# Crystals of space group P3m1 that contain bismuth: lattice parameter a and density of states near the Fermi level

The lattice parameter a and density of states near the Fermi level of 10 crystals of space group P3m1 that contain bismuth follow. They were calculated with CP2K, using LDA. The mean atomic mass is not a calculated result. It follows from the formula.

| crystal | a (Å) | mean atomic mass (u) | DOS within 0.2 eV of the Fermi level (states/eV per atom) |
|---|---|---|---|
| CaZn2BiAs | 4.28 | 90.9 | 0.1 |
| AlIn2Bi3 | 4.61 | 147.3 | 0.0 |
| Ga3BiSbP | 4.18 | 95.1 | 0.1 |
| AlBBiAs | 3.31 | 80.4 | 0.4 |
| Ga2InBi2P | 4.30 | 117.2 | 0.1 |
| Ni3Si5Bi | 3.77 | 58.4 | 0.3 |
| Ga2InBiN2 | 3.30 | 81.9 | 0.2 |
| Al2InBiAs2 | 4.19 | 87.9 | 0.2 |
| ZnInNiBi | 4.24 | 112.0 | 0.4 |
| In5Ni2Ag2Bi | 4.46 | 111.6 | 0.5 |

The lattice parameter a ranges from 3.30 Å for Ga2InBiN2 to 4.61 Å for AlIn2Bi3. In most cases a larger lattice parameter a goes with a higher mean atomic mass. This is a tendency, not a law. Compare Ni3Si5Bi and Ga2InBiN2. The lattice parameter a of Ni3Si5Bi is larger: 3.77 Å against 3.30 Å. But its mean atomic mass is lower: 58.4 u against 81.9 u.